Density, volume per atom and band gap of crystals of space group Pnma

Listed here are 7 crystals of space group Pnma together with their density, volume per atom and band gap. The values were computed with PBEsol in Quantum ESPRESSO. The mean atomic mass requires no calculation of the kind described here. It is fixed by the formula.

| crystal | density (g/cm³) | mean atomic mass (u) | volume per atom (Å³) | band gap (eV) |
|---|---|---|---|---|
| NaScSe2O6 | 3.753 | 32 | 14.243 | 3.81 |
| NaNbO3 | 4.637 | 33 | 11.737 | 2.03 |
| Ca3AsN | 3.331 | 42 | 20.852 | 0.80 |
| TlAgTe | 9.047 | 147 | 26.910 | 0.45 |
| TiNiGe | 7.353 | 60 | 13.488 | 0.00 |
| VCoSi | 6.548 | 46 | 11.662 | 0.00 |
| TaPdSi | 11.844 | 105 | 14.743 | 0.00 |

As a tendency, the crystals whose mean atomic mass is higher show a smaller band gap. TlAgTe and TiNiGe do not follow the tendency. The mean atomic mass is 147 u for TlAgTe and 60 u for TiNiGe, so higher for TlAgTe, while the band gap of TlAgTe (0.45 eV) is larger than that of TiNiGe (0.00 eV).

Band gaps from PBEsol generally come out smaller than experiment.